Calculated band gap, electron affinity and ionisation energy of films with (110) faces

For this exercise I calculated the band gap, electron affinity and ionisation energy of 6 films with (110) faces with PBE+D3, running GPAW 26.7.0, and collected the results in the table below. I took crystal structures that had already been relaxed with r2SCAN.

| crystal | crystal structure | film | band gap (eV) | electron affinity (eV) | ionisation energy (eV) |
|---|---|---|---|---|---|
| SiGeO4(110) | C222_1 | 14.9 Å | 4.31 | 3.872 | 8.18 |
| SiO2(110) | rutile | 8.9 Å | 3.58 | 4.005 | 7.58 |
| AgGaS2(110) | I-42d | 8.2 Å | 1.74 | 4.219 | 5.96 |
| AlN(110) | zinc blende | 9.3 Å | 2.66 | 2.948 | 5.61 |
| MgSnAs2(110) | I-42d | 10.8 Å | 0.83 | 4.311 | 5.14 |
| InAs(110) | zinc blende | 8.6 Å | 0.94 | 3.858 | 4.80 |

The ionisation energy ranges from 4.80 eV for InAs(110) up to 8.18 eV for SiGeO4(110). As a rule, where the band gap is larger, the ionisation energy is higher too. Compare AlN(110) with AgGaS2(110): with band gap values of 2.66 eV and 1.74 eV, the band gap of AlN(110) is larger. Its ionisation energy, however, is lower, at 5.61 eV against 5.96 eV.